# Results for films that contain boron, band gap, electron affinity and ionisation energy

Below are band gap, electron affinity and ionisation energy for 6 films that contain boron. Every value comes from PBEsol calculations done in VASP 6.6.1. The geometries used here come from an earlier relaxation with r2SCAN.

| crystal | crystal structure | film | band gap (eV) | electron affinity (eV) | ionisation energy (eV) |
|---|---|---|---|---|---|
| NaBF4(001) | Cmcm | 6.9 Å | 7.828 | 1.399 | 9.2 |
| AlBN2(010) | Pmc2_1 | 15.1 Å | 2.174 | 3.132 | 5.3 |
| AlBPN(11-20) | P3m1 | 6.3 Å | 1.844 | 3.458 | 5.3 |
| B4PN3(010) | Cm | 6.8 Å | 1.119 | 4.571 | 5.7 |
| Al2B3As5(100) | C2 | 16.5 Å | 0.919 | 3.709 | 4.6 |
| B2PN(11-20) | R3m | 8.6 Å | 0.198 | 4.665 | 4.9 |

On the whole, electron affinity and band gap move in opposite directions. Where the electron affinity is larger, the band gap is mostly smaller. Compared with Al2B3As5(100), B4PN3(010) has a larger electron affinity, 4.571 eV against 3.709 eV, and nevertheless a larger band gap, 1.119 eV against 0.919 eV. Looking down the band gap column, the values run from 0.198 eV for B2PN(11-20) to 7.828 eV for NaBF4(001). The 3 crystals that contain phosphorus have a mean band gap of 1.054 eV, against 3.640 eV for the rest.